Calculated density, formation energy and mean nearest-neighbour distance for crystals that contain cerium

The table lists the density, formation energy and mean nearest-neighbour distance of 12 crystals that contain cerium, calculated with SevenNet-0 in SevenNet. The mean atomic mass does not come from the calculations. It follows from the formula. Whether every one of these crystals can be made remains open, since calculations of this kind do not show it. Some exist only on paper.

| crystal | density (g/cm³) | formation energy (eV/atom) | mean nearest-neighbour distance (Å) | mean atomic mass (u) |
|---|---|---|---|---|
| Na3CeF6 (Fm-3m) | 3.0 | -3.03 | 2.419 | 32.31 |
| Ca2CeWS6 (P4/mmm) | 3.9 | -1.07 | 2.574 | 59.65 |
| LaCeB4C4 (P4/m) | 5.5 | -0.51 | 1.787 | 37.03 |
| CeSO (half-Heusler) | 5.6 | -2.24 | 2.620 | 62.73 |
| CeB2C2 (P4/mbm) | 5.7 | -0.51 | 1.772 | 37.15 |
| CeSnO4 (C2/c) | 6.7 | -2.52 | 2.108 | 53.80 |
| CePd2Si2 (I4/mmm) | 7.6 | -0.92 | 2.577 | 81.83 |
| CeNi2Ge2 (I4/mmm) | 8.0 | -0.70 | 2.538 | 80.55 |
| CeLuSn6 (P4/mmm) | 8.2 | -0.45 | 3.271 | 128.42 |
| LaCeNi5Cu5 (Amm2) | 8.4 | -0.25 | 2.536 | 74.19 |
| Ce2Ni5Cu5 (Amm2) | 8.6 | -0.26 | 2.525 | 74.29 |
| Ce2GdO3 (P-3m1) | 8.9 | -2.91 | 2.467 | 80.91 |

A higher density tends to go with a higher mean atomic mass. Compare LaCeNi5Cu5 with CePd2Si2: LaCeNi5Cu5 has the higher density (8.4 g/cm³ versus 7.6 g/cm³) but the lower mean atomic mass (74.19 u versus 81.83 u). The volume per atom explains the result. For CePd2Si2 it is 17.77 Å³, for LaCeNi5Cu5 only 14.61 Å³. This difference more than makes up for the heavier atoms of CePd2Si2, so CePd2Si2 has the lower density. Na3CeF6 shows the lowest density, 3.0 g/cm³, and Ce2GdO3 the highest, 8.9 g/cm³.